Below are volume per atom and effective electron mass for 10 crystals that contain arsenic. The values were computed with AM05, using VASP 6.6.1.

| crystal | structure | volume per atom (Å³) | electron mass (mₑ) |
|---|---|---|---|
| AlGaInAs3 | C222_1 | 24.614 | 0.041 |
| AlGa2InSb2AsP | Cm | 26.367 | 0.044 |
| AlGa2As3 | I-4m2 | 22.875 | 0.056 |
| AlGa2As3 | Imm2 | 22.870 | 0.057 |
| GaAlAs2 | P-4m2 | 22.901 | 0.073 |
| Al3InSb2AsP | Cm | 26.625 | 0.272 |
| Li6SbAs | Amm2 | 17.792 | 0.277 |
| Li9Sb2As | Cmcm | 18.393 | 0.278 |
| Li18SbAs5 | P-62m | 16.580 | 0.281 |
| Li4AsH | I4_1/a | 14.995 | 0.310 |

In most cases, the larger the volume per atom, the smaller the effective electron mass. Against the tendency: volume per atom 26.625 Å³ for Al3InSb2AsP and 22.875 Å³ for AlGa2As3 (I-4m2), effective electron mass 0.272 mₑ and 0.056 mₑ. The effective electron mass of Al3InSb2AsP is thus larger despite its larger volume per atom.

The volume per atom of AlGa2InSb2AsP (26.367 Å³) is close to that of Al3InSb2AsP (26.625 Å³). Their effective electron masses differ clearly: 0.044 mₑ against 0.272 mₑ. Al3InSb2AsP has the largest volume per atom in the table (26.625 Å³), Li4AsH the smallest (14.995 Å³). Mean volume per atom: 16.940 Å³ for the 4 crystals that contain lithium, 24.375 Å³ for the rest.